# Calculated maximum atomic spin moment and gap between filled and empty levels of point defects in crystals that contain hydrogen

The values of maximum atomic spin moment and gap between filled and empty levels in this table are calculated, not measured. They come from PBE runs in SIESTA for 9 point defects in crystals that contain hydrogen. The crystal structures had been relaxed with PBEsol before these calculations.

| crystal | crystal structure | defect | max. spin moment of an atom (μB) | gap between filled and empty levels (eV) |
|---|---|---|---|---|
| SrLiTiH6 | F-43m | Sr vacancy, cell of 35 atoms | 0.4 | 0.00 |
| NaHO | P2_1/m | N-doped, cell of 24 atoms | 0.8 | 0.53 |
| CsRb3H4 | Pm-3m | H vacancy (next to 2 Cs and 4 Rb), cell of 31 atoms | 0.1 | 0.00 |
| MnHO2 | P2_1/c | 12.5% Zn | 3.7 | 0.00 |
| NaAlH2CO5 | Imma | N-doped, cell of 40 atoms | 0.7 | 1.06 |
| K3ZnH5 | I4/mcm | Zn vacancy, cell of 35 atoms | 0.2 | 0.55 |
| K4NiPtH4 | P4/mmm | K vacancy (5-fold site), cell of 29 atoms | 0.4 | 0.00 |
| CrH12IN4Cl2 | C2/m | S-doped, cell of 40 atoms | 2.8 | 0.14 |
| LiHS | Ama2 | Li vacancy, cell of 47 atoms | 0.4 | 0.73 |

The maximum atomic spin moment and the gap between filled and empty levels show no clear relation in this table.